**Computed minimum optical phonon frequency, bulk modulus, Young's modulus and formation energy for crystals that contain silicon**

The table below lists the minimum optical phonon frequency, bulk modulus, Young's modulus and formation energy of 12 crystals that contain silicon, all calculated with SevenNet-0 in SevenNet.

```
crystal     structure  min. optical phonon at Γ (cm⁻¹)  bulk modulus (GPa)  Young's modulus (GPa)  formation energy (eV/atom)
Si5Sn7             Cm                               25                48.5                   36.7                       0.149
SiGeSn2            Pm                               39                47.6                   40.0                       0.103
CdSiSbN          P3m1                               51                57.1                   32.7                       0.054
Si7SnC8            Pm                              118               200.4                  283.9                      -0.086
ZrSi2C3        P6_3mc                               44               195.4                  180.8                      -0.129
WSiGe            I4mm                              103               182.7                  150.0                      -0.201
LaNiHgSi         Cmmm                               53                81.3                   73.4                      -0.512
Ni2PdRuSi4         Pm                               90               159.8                  127.2                      -0.564
NiRu3Si4           Pm                               99               185.6                  158.7                      -0.616
Zr2TiNbSi4         Pm                              104               149.8                  161.8                      -0.828
HfSi2GeO8        Pmmm                              -88               243.5                  323.9                      -2.467
TaInSi2O8       I-4m2                              123               214.9                  218.0                      -2.491
```

Of all the crystals in the table, Si5Sn7 shows the highest formation energy (0.149 eV/atom) and TaInSi2O8 the lowest (-2.491 eV/atom). In general, a higher bulk modulus goes along with a lower formation energy in this set. Si7SnC8 and Zr2TiNbSi4 go against this: Si7SnC8 has the higher bulk modulus of the two (200.4 GPa against 149.8 GPa), yet its formation energy is higher (-0.086 eV/atom against -0.828 eV/atom). A mean formation energy of 0.055 eV/atom is found for the 3 crystals that contain tin, against -0.862 eV/atom for all other entries. In the phonon table, negative frequencies stand for imaginary modes, and their presence means that the structure is not stable in the form given here.